### Surface energy and mean nearest-neighbour distance calculated for films that contain platinum

The 12 films that contain platinum in the table below were treated with PBEsol in VASP, and their calculated surface energy and mean nearest-neighbour distance are listed.

<table>
<tr><th>crystal</th><th>crystal structure</th><th>film</th><th>surface energy (J/m²)</th><th>mean nearest-neighbour distance (Å)</th></tr>
<tr><td>PtS(101)</td><td>P4_2/mmc</td><td>12.1 Å</td><td>0.906</td><td>2.27</td></tr>
<tr><td>ZrTiPt2Si2(100)</td><td>Pmn2_1</td><td>5.8 Å</td><td>2.478</td><td>2.48</td></tr>
<tr><td>ZrPtSi(110)</td><td>half-Heusler</td><td>8.6 Å</td><td>2.175</td><td>2.53</td></tr>
<tr><td>ZrPtSi2(010)</td><td>Pmc2_1</td><td>13.9 Å</td><td>2.527</td><td>2.53</td></tr>
<tr><td>ZrHfPdPtSi2(010)</td><td>Pmc2_1</td><td>15.1 Å</td><td>2.518</td><td>2.55</td></tr>
<tr><td>PdPtTe4(010)</td><td>C2/m</td><td>4.0 Å</td><td>0.656</td><td>2.56</td></tr>
<tr><td>PtRu5(010)</td><td>Pmmn</td><td>19.3 Å</td><td>3.332</td><td>2.60</td></tr>
<tr><td>PdPt(11-20)</td><td>R-3m</td><td>6.9 Å</td><td>2.154</td><td>2.64</td></tr>
<tr><td>Mg2AgPt(110)</td><td>P4/mmm</td><td>6.6 Å</td><td>1.171</td><td>2.68</td></tr>
<tr><td>Lu2Pt2BiSb(11-20)</td><td>R3m</td><td>9.2 Å</td><td>1.257</td><td>2.72</td></tr>
<tr><td>PrPt3(111)</td><td>Cu3Au type</td><td>4.7 Å</td><td>1.480</td><td>2.79</td></tr>
<tr><td>Ag3Pt(111)</td><td>Cu3Au type</td><td>6.9 Å</td><td>1.193</td><td>2.80</td></tr>
</table>

The highest surface energy in the table is that of PtRu5(010) (3.332 J/m²), and the lowest is that of PdPtTe4(010) (0.656 J/m²). No clear relationship between the surface energy and the mean nearest-neighbour distance is apparent in this table. Separating the table into the 4 crystals that contain zirconium and the others gives mean surface energies of 2.425 J/m² and 1.519 J/m² respectively.